Selected films with (11-20) faces that contain bismuth: calculated surface energy, electron affinity and minimum direct gap

The table lists the surface energy, electron affinity and minimum direct gap of 21 films with (11-20) faces that contain bismuth, calculated with PBEsol in Quantum ESPRESSO 7.5.

```
crystal            crystal structure    film  surface energy (J/m²)  electron affinity (eV)  minimum direct gap (eV)
NaBiS2(11-20)                   R-3m   8.0 Å                  0.465                     3.0                      1.9
Na6BiSb(11-20)                 P-6m2  10.7 Å                  0.359                     3.2                      0.3
TlBiS2(11-20)                   R-3m   8.2 Å                  0.360                     3.4                      1.5
SrMg2Bi2(11-20)                P-3m1   9.6 Å                  0.578                     3.4                      0.7
CaMg2Bi2(11-20)                P-3m1   9.5 Å                  0.597                     3.5                      0.6
AlInBiP(11-20)                   R3m   4.3 Å                  0.427                     3.6                      1.6
MgTiBi2O6(11-20)                 R-3  11.3 Å                  0.941                     3.8                      2.2
AgBiPI(11-20)                    R3m   4.1 Å                  0.325                     3.8                      0.9
In5BiSb4(11-20)                  R3m   9.3 Å                  0.396                     3.8                      0.6
GaInBi2(11-20)                  P3m1   9.2 Å                  0.284                     3.9                      0.5
AlBBiAs(11-20)                   R3m   3.9 Å                  0.641                     3.9                      1.2
GaInBiSb(11-20)                  R3m   9.1 Å                  0.359                     4.0                      0.5
NaBiSe2(11-20)                   R3m   4.9 Å                  0.225                     4.0                      1.5
Ga2InBiSb2(11-20)               P3m1   8.9 Å                  0.437                     4.0                      0.6
GaBiO3(11-20)                    R3c   8.3 Å                  1.038                     4.2                      2.3
BiSb(11-20)                      R3m  13.3 Å                  0.423                     4.3                      0.3
Bi(11-20)                       R-3m   6.8 Å                  0.485                     4.3                      0.3
Al3GaBiAs3(11-20)                R3m  10.3 Å                  0.582                     4.4                      0.7
SrBi2O6(11-20)                 P-31m   8.4 Å                  1.021                     6.2                      0.7
CsBiF6(11-20)                    R-3   8.0 Å                  0.070                     6.4                      3.3
LiBiO3(11-20)                   R-3c   8.1 Å                  1.173                     6.9                      0.2
```

Sorting by surface energy does not bring the values of electron affinity into any recognizable order.